The table lists the effective electron mass, minimum direct gap and effective hole mass of 8 crystals that contain oxygen, calculated with PBE in SIESTA. The crystal structures come from an earlier relaxation with PBEsol.

| crystal | electron mass (mₑ) | minimum direct gap (eV) | hole mass (mₑ) |
|---|---|---|---|
| HfSiO4 (P2_1) | 1.185 | 2.759 | 1.74 |
| ZnSnBi2O6 (R3) | 1.039 | 3.271 | 2.18 |
| Sc2SO2 (P6_3/mmc) | 0.800 | 2.775 | 0.90 |
| SiGeO4 (C222_1) | 0.612 | 4.149 | 2.60 |
| LaGa2BiO6 (P-3m1) | 0.532 | 2.672 | 2.33 |
| KAgSiO3 (C2/c) | 0.425 | 1.755 | 1.16 |
| HfSnO4 (Cmmm) | 0.328 | 2.179 | 1.71 |
| ScInCd3O6 (R3m) | 0.168 | 0.643 | 1.21 |

- The effective electron mass ranges from 0.168 mₑ for ScInCd3O6 to 1.185 mₑ for HfSiO4.
- Crystals with a larger minimum direct gap mostly have a larger effective electron mass as well.
- SiGeO4 runs against this tendency: its minimum direct gap is larger than that of HfSiO4 (4.149 eV against 2.759 eV), yet its effective electron mass is smaller (0.612 mₑ against 1.185 mₑ).